## Values of minimum direct gaps for crystals of space group P3m1

Calculations with HSE06 in VASP 6.6.1 gave minimum direct gaps for 12 crystals of space group P3m1. The table collects the results. These calculations start from structures relaxed with PBEsol. Mean atomic masses come from the chemical formula alone.

| crystal | minimum direct gap (eV) | mean atomic mass (u) |
|---|---|---|
| Si5Ge3 | 1.3 | 45 |
| Al2In2AsP3 | 2.2 | 56 |
| Mg5HgTe4Se2 | 1.4 | 83 |
| Cd4TeS3 | 0.8 | 84 |
| Al5InN6 | 2.6 | 28 |
| BaAlSiH | 1.8 | 48 |
| Si5GeC6 | 4.1 | 24 |
| Ga3SbAsP | 0.4 | 73 |
| Al2InAs3 | 1.7 | 66 |
| SiPbC2 | 1.2 | 65 |
| CsTiTlH6 | 2.5 | 43 |
| Y3Sc2InN6 | 2.0 | 46 |

The minimum direct gap ranges from 0.4 eV for Ga3SbAsP to 4.1 eV for Si5GeC6. The minimum direct gap and the mean atomic mass tend to move in opposite directions in this table. Compare Al2In2AsP3 with Si5Ge3. The minimum direct gap of Al2In2AsP3 is larger: 2.2 eV against 1.3 eV. The mean atomic mass of Al2In2AsP3 is higher: 56 u against 45 u.